**Silicon-doped crystals: change in volume per atom and distance to the site's neighbours**

The table below lists the change in volume per atom and distance to the site's neighbours of 15 silicon-doped crystals, as calculated with PET-OMAD-S in UPET.

| crystal | crystal structure | defect | change in volume (%) | mean distance to neighbours (Å) |
|---|---|---|---|---|
| Ta3Sb | Pm-3n | Si-doped, cell of 32 atoms | -1.12 | 2.85 |
| Al3InO6 | R3 | Si-doped, cell of 40 atoms | -0.61 | 1.82 |
| Al3CoNiRu | P3m1 | Si-doped, cell of 36 atoms | -0.44 | 2.65 |
| Cu4SbAs | P4mm | Si-doped, cell of 24 atoms | -0.93 | 2.55 |
| Ga2InSb3 | P3m1 | Si-doped, cell of 24 atoms | -2.11 | 2.61 |
| Al2O3 | C2/m | Si-doped, cell of 30 atoms | -1.04 | 1.83 |
| Li2GaIr | F-43m | Si-doped, cell of 32 atoms | -0.95 | 2.49 |
| Sc2GaInN4 | P3m1 | Si-doped, cell of 32 atoms | -1.03 | 1.83 |
| Ta4As3P | C2 | Si-doped, cell of 32 atoms | -0.18 | 2.57 |
| AlGa2N3 | P6_3mc | Si-doped, cell of 48 atoms | -0.90 | 1.79 |
| IrO2 | P4_2/mnm | Si-doped, cell of 24 atoms | -2.83 | 1.83 |
| TiW3C2N2 | P3m1 | Si-doped, cell of 32 atoms | 3.14 | 2.32 |
| AlGaInSb3 | Cm | Si-doped, cell of 36 atoms | -1.31 | 2.51 |
| AlBAs2 | P3m1 | Si-doped, cell of 36 atoms | -0.52 | 2.34 |
| Al3SbAs2 | Imm2 | Si-doped, cell of 30 atoms | -1.29 | 2.44 |

The change in volume per atom ranges from -2.83 % for Si-doped IrO2 to 3.14 % for Si-doped TiW3C2N2. For this set, the change in volume per atom and the distance to the site's neighbours appear to be unrelated. The 3 crystals that contain nitrogen have a mean change in volume per atom of 0.40 %, while the others have one of -1.11 %.